# Point defects in crystals that contain zinc and their calculated outward shift of the neighbours and gap between filled and empty levels

The table below collects the outward shift of the neighbours and gap between filled and empty levels of 8 point defects in crystals that contain zinc, all of which were calculated at the PBEsol level with VASP.

| crystal | crystal structure | defect | mean outward shift of neighbours (Å) | gap between filled and empty levels (eV) |
|---|---|---|---|---|
| Zn3SeS2 | C222_1 | S vacancy (site 2 of 2), cell of 23 atoms | -0.10 | 1.7 |
| ZnCdSe2 | P-4m2 | Zn-on-Cd antisite, cell of 32 atoms | -0.15 | 0.7 |
| MgZn3S4 | P3m1 | S vacancy (site 1 of 4), +1% biaxial strain in the (0001) plane, cell of 31 atoms | -0.18 | 1.6 |
| ZnSnSb2 | I-42d | Sb-on-Zn antisite, cell of 32 atoms | 0.31 | 0.0 |
| Zn2TeSe | Cm | Se-on-Te antisite, −1.5% biaxial strain in the (11-20) plane, cell of 32 atoms | -0.13 | 0.5 |
| ZnHgSeS | R3m | Hg vacancy, cell of 27 atoms | -0.36 | 0.0 |
| Na2ZnBr4 | Pnma | Br vacancy (site 1 of 3), cell of 27 atoms | -0.19 | 0.4 |
| ZnCdSn2O6 | R3 | Zn-on-Cd antisite, cell of 40 atoms | -0.10 | 1.2 |

Of the crystals in the table, the Sb-on-Zn antisite in ZnSnSb2 has the largest outward shift of the neighbours, at 0.31 Å, while the Hg vacancy in ZnHgSeS has the smallest, at -0.36 Å. Knowing the outward shift of the neighbours of a crystal in this set says little about its gap between filled and empty levels, since the two vary without any evident pattern.